# Outward shift of the neighbours, defect formation energy, maximum gap near the Fermi level and maximum shift of a host atom across oxygen vacancies

So what we're looking at is outward shift of the neighbours, defect formation energy, maximum gap near the Fermi level and maximum shift of a host atom for 7 oxygen vacancies, all calculated with PBEsol in Quantum ESPRESSO 7.5.

| crystal | crystal structure | defect | mean outward shift of neighbours (Å) | defect formation energy (eV) | max. gap near the Fermi level (eV) | max. shift of a host atom (Å) |
|---|---|---|---|---|---|---|
| SrMoSnO6 | P312 | O vacancy, cell of 26 atoms | 0.3 | 3.8 | 1.4 | 0.286 |
| ScAlBi2O6 | R3 | O vacancy (next to 1 Al), cell of 29 atoms | 0.2 | 4.6 | 1.0 | 0.377 |
| MgTiO3 | C2/m | O vacancy (5-fold site), cell of 29 atoms | 0.1 | 6.1 | 2.2 | 0.098 |
| LiAlO2 | P4_12_12 | O vacancy, cell of 31 atoms | 0.0 | 6.3 | 3.5 | 0.270 |
| InGaZnO4 | Imma | O vacancy (next to 1 Ga, 2 In and 1 Zn), cell of 27 atoms | -0.1 | 4.2 | 0.7 | 0.179 |
| Hf4Ti2SiGeO16 | P-4m2 | O vacancy (site 2 of 4), cell of 23 atoms | -0.1 | 6.2 | 2.8 | 0.146 |
| Zn5CdO6 | R3 | O vacancy (site 1 of 4), cell of 23 atoms | -0.1 | 4.0 | 0.9 | 0.240 |

Now compare maximum gap near the Fermi level with defect formation energy: crystals with a larger maximum gap near the Fermi level mostly have a higher defect formation energy too. Not every crystal fits, though. The O vacancy in SrMoSnO6 has a maximum gap near the Fermi level of 1.4 eV against 0.7 eV for the O vacancy in InGaZnO4, but its defect formation energy, at 3.8 eV, is lower than the 4.2 eV of the O vacancy in InGaZnO4. All defects here carry no charge. Their energies assume that atoms are exchanged with the pure elements.